Computed band gaps of crystals of space group Pm that contain phosphorus

We calculate the band gaps of 9 crystals of space group Pm that contain phosphorus with PBE in FLEUR and collect the values in the table below. The structures come from a prior relaxation with PBEsol. The mean atomic mass is not a result of the calculations but follows from the formula.

| crystal | band gap (eV) | mean atomic mass (u) |
|---|---|---|
| Al2Ga2AsP3 | 1.25 | 45.2 |
| AlGa2InAsP3 | 1.04 | 56.1 |
| AlInAsP | 1.15 | 61.9 |
| Al2In2As3P | 0.96 | 67.4 |
| Al2In2SbAsP2 | 0.42 | 67.8 |
| Zr4Al2SbP | 0.00 | 71.4 |
| Al2In2BiP3 | 0.00 | 73.2 |
| Co4W4B2AsP | 0.00 | 91.6 |
| TaW3Mo2B2P2 | 0.00 | 100.8 |

Nearly equal mean atomic masses, 67.4 u for Al2In2As3P and 67.8 u for Al2In2SbAsP2, come with band gaps that differ clearly, 0.96 eV and 0.42 eV. A higher mean atomic mass tends to go with a smaller band gap.

AlInAsP and AlGa2InAsP3 go against this tendency: AlInAsP has the higher mean atomic mass (61.9 u against 56.1 u), yet its band gap is larger (1.15 eV against 1.04 eV). The mean band gap is 0.80 eV for the 6 crystals that contain arsenic and 0.00 eV for all others.